A table of Sommerfeld coefficient, maximum instantaneous d-shell moment and quasiparticle mass enhancement for crystals that contain palladium

For 11 crystals that contain palladium, the Sommerfeld coefficient, maximum instantaneous d-shell moment and quasiparticle mass enhancement were calculated with PBEsol+DMFT using w2dynamics, and the results are given below. The crystal structures had been relaxed with r2SCAN before these calculations. The DMFT results are for the paramagnetic state at 600 K.

```
crystal           Sommerfeld coefficient γ (mJ/(K²·mol of atoms))  max. instantaneous moment of a d shell (μB)  mass enhancement
InPd5 (R32)                                                 1.110                                        0.688             1.090
TaPd8 (I4/mmm)                                              0.853                                        0.726             1.052
PdPtTe4 (P-3m1)                                             1.040                                        0.824             1.012
NiPdSi4 (P4/mmm)                                            0.751                                        0.980             1.037
GaPd5P (P4/mmm)                                             0.307                                        0.753             1.033
InCuPd2 (I4/mmm)                                            0.600                                        0.656             1.012
HfTiPd6 (P4/mmm)                                            0.827                                        1.614             1.273
In3NiPd (P3m1)                                              0.821                                        0.954             1.134
Pd2Mo (Immm)                                                1.796                                        1.845             1.153
Pd3C (R-3c)                                                 0.884                                        0.827             1.049
Al5CoPd3 (Imm2)                                             1.381                                        1.362             1.257
```

Crystals with a larger quasiparticle mass enhancement mostly have a larger maximum instantaneous d-shell moment as well. An exception is InPd5, whose quasiparticle mass enhancement of 1.090 is larger than that of PdPtTe4 (1.012), while its maximum instantaneous d-shell moment, 0.688 μB, is smaller than that of PdPtTe4, 0.824 μB. Grouping the crystals shows that the 3 which contain indium reach a mean maximum instantaneous d-shell moment of 0.766 μB, against 1.116 μB for the others.